Computed formation energies for crystals of four elements

The following table holds formation energies of 14 crystals of four elements, as computed with PBE in VASP 6.6.1. The mean atomic mass is not a calculated result. It follows directly from the formula.

| crystal | formation energy (eV/atom) | mean atomic mass (u) |
|---|---|---|
| LaScAl2O6 (P2_1/c) | -3.09 | 33.38 |
| BaGeSO2 (P4/mmm) | -1.38 | 54.80 |
| ZrHfSnS6 (P3m1) | -0.86 | 64.53 |
| Al6NiRh2Ru3 (Immm) | -0.85 | 60.80 |
| Y2CoNi11P7 (Pm) | -0.79 | 52.34 |
| GeSnSe2O2 (Cmmm) | -0.60 | 63.55 |
| Sm3Co4Sn2As2 (Immm) | -0.56 | 97.64 |
| NiPtSiGe (P2_1/m) | -0.49 | 88.62 |
| Sm4Al3Co4Sn (P6_3mc) | -0.32 | 86.40 |
| Sm2Co12Ni9B6 (Fm-3m) | -0.23 | 55.21 |
| CoNiSiGe (P4mm) | -0.22 | 54.59 |
| Al3In5P4N4 (P3m1) | -0.15 | 52.19 |
| AlGa2InSb4 (R3m) | -0.13 | 96.04 |
| CrAl9Si5Sn3 (P-62m) | 0.12 | 43.97 |

Comparing the mean atomic mass with the formation energy across the table reveals no clear pattern. Averaged over the 3 crystals that contain oxygen, the formation energy is -1.69 eV/atom, against -0.41 eV/atom for the rest.